For 9 films that contain nickel, work function and mean nearest-neighbour distance were computed at the LDA level with CP2K, as listed below.

```
crystal         crystal structure                     film  work function (eV)  mean nearest-neighbour distance (Å)
AlNi3CuSn(001)                  –  13 Å, Al at the surface                 4.4                                 2.40
NiTe(11-20)             NiAs type                    4.0 Å                 4.4                                 2.49
Al4Ni3(001)                  C2/m                    9.1 Å                 4.5                                 2.35
NiGe(11-20)                  R-3m                    5.6 Å                 4.5                                 2.33
NiSb2(010)                   Pnnm                    9.4 Å                 4.7                                 2.47
NiSi(110)                    Pmmn                    6.6 Å                 5.0                                 2.28
CoNi3Si2(010)              P2_1/m                    5.5 Å                 5.1                                 2.26
NiS(11-20)                    R3m                    9.4 Å                 5.3                                 2.16
NiB(001)                     Cmcm                    8.9 Å                 5.4                                 1.90
```

The mean nearest-neighbour distance and the work function tend to move in opposite directions across the table. NiSb2(010) and Al4Ni3(001) go against this: NiSb2(010) has the larger mean nearest-neighbour distance (2.47 Å against 2.35 Å), yet its work function is larger, 4.7 eV against 4.5 eV.